The table lists the calculated effective electron mass and shear modulus of 7 crystals that contain zinc, obtained with PBEsol in VASP 6.6.1.

```
crystal     structure  electron mass (mₑ)  shear modulus (GPa)
K2ZnH4         I4/mmm               0.357                17.95
Zn3Cd3SeS5       P3m1               0.125                22.53
Zn6Te3Se2S       P31m               0.098                25.76
ZnTe           P6_422               0.055                29.02
CaZn5O6            R3               0.200                33.98
CaZn3O4         Pm-3m               0.158                78.66
Mg3ZnO4          C2/m               0.310               108.02
```

The shear modulus is highest for Mg3ZnO4 (108.02 GPa) and lowest for K2ZnH4 (17.95 GPa). The effective electron mass and the shear modulus show no clear relation in this table. Averaged over the 3 crystals that contain oxygen, the shear modulus is 73.55 GPa. The remaining crystals average 23.82 GPa.